## Crystals of space group P3m1: density and volume per atom

Calculations with r2SCAN in VASP give the density and volume per atom of the 14 crystals of space group P3m1 shown in the table.

```
crystal,density (g/cm³),volume per atom (Å³)
Al3PN2,2.9,13.2
Mg2CdTe2Se,4.3,31.6
AlGa2PN2,4.5,14.0
Si7PbC8,4.6,11.2
Al2InBN4,4.6,10.5
MoSi2C3,4.7,11.2
Al3In3P2N4,4.7,16.0
NbWSi3C5,6.0,11.6
Ge3Sn5Pb4,6.7,33.9
TiMoSeS,6.7,15.7
MgPb2Se2S,6.8,25.4
Zr4Ta2CN5,9.2,12.1
TiTaNbN3,9.7,10.3
Ta4SnPbC4,10.9,16.7
```

No clear trend connects the volume per atom with the density for these crystals. Density follows from two quantities: the mean atomic mass in u and the volume per atom in Å³. Their ratio, times 1.6605, is the density in g/cm³. The density ranges from 2.9 g/cm³ for Al3PN2 to 10.9 g/cm³ for Ta4SnPbC4.